## Crystals with the rock-salt structure: electronic permittivity and minimum direct gap

Here are electronic permittivity and minimum direct gap of 6 crystals with the rock-salt structure. Every number comes from a PBE calculation in Quantum ESPRESSO 7.5. All calculations use structures relaxed previously with PBEsol.

| crystal | electronic relative permittivity | minimum direct gap (eV) |
|---|---|---|
| GaN | 8.0 | 2.8 |
| SrTe | 6.1 | 2.4 |
| MgS | 5.4 | 3.8 |
| AgCl | 5.3 | 3.2 |
| AlN | 5.1 | 5.7 |
| MgO | 3.2 | 4.8 |

The largest minimum direct gap in the table belongs to AlN (5.7 eV), the smallest to SrTe (2.4 eV). Sorting by electronic permittivity roughly reverses the order by minimum direct gap, with a higher electronic permittivity usually meaning a smaller minimum direct gap. The tendency breaks for GaN and SrTe. Although the electronic permittivity of GaN (8.0) is higher than that of SrTe (6.1), the minimum direct gap of GaN (2.8 eV) is larger than that of SrTe (2.4 eV).